### Data on crystals of space group Cmmm that contain silicon: mean nearest-neighbour distance and longitudinal speed of sound

The values in this table are calculated mean nearest-neighbour distance and longitudinal speed of sound for 14 crystals of space group Cmmm that contain silicon, obtained with MACE-MPA-0 as implemented in MACE 0.3.16.

| crystal | mean nearest-neighbour distance (Å) | longitudinal speed of sound (km/s) |
|---|---|---|
| HfSiSn2O8 | 1.930 | 6.97 |
| ZrTiNi4Si4 | 2.384 | 6.85 |
| Hf2SiGeO8 | 1.878 | 6.94 |
| ZrSiO4 | 1.856 | 8.92 |
| HfSiGe2O8 | 1.876 | 7.75 |
| Ni5Si3 | 2.357 | 6.26 |
| VW3Si8 | 2.585 | 7.67 |
| Mn3Co2NiSi6 | 2.378 | 6.89 |
| SnSiO4 | 1.853 | 8.36 |
| SiGe2SnO8 | 1.874 | 8.11 |
| Ni3PdSi8 | 2.370 | 6.24 |
| HfSiO4 | 1.848 | 7.41 |
| TiSiO4 | 1.830 | 10.41 |
| ZrHfNi4Si4 | 2.392 | 5.96 |

The mean nearest-neighbour distance and the longitudinal speed of sound tend to move in opposite directions: a larger mean nearest-neighbour distance usually goes with a lower longitudinal speed of sound. VW3Si8 and Ni5Si3 go against this tendency. The mean nearest-neighbour distance of VW3Si8 is larger (2.585 Å against 2.357 Å), yet its longitudinal speed of sound is higher: 7.67 km/s against 6.26 km/s. SiGe2SnO8 compared with HfSiO4 gives a second exception. Its mean nearest-neighbour distance is larger (1.874 Å against 1.848 Å), and its longitudinal speed of sound is nevertheless higher (8.11 km/s against 7.41 km/s).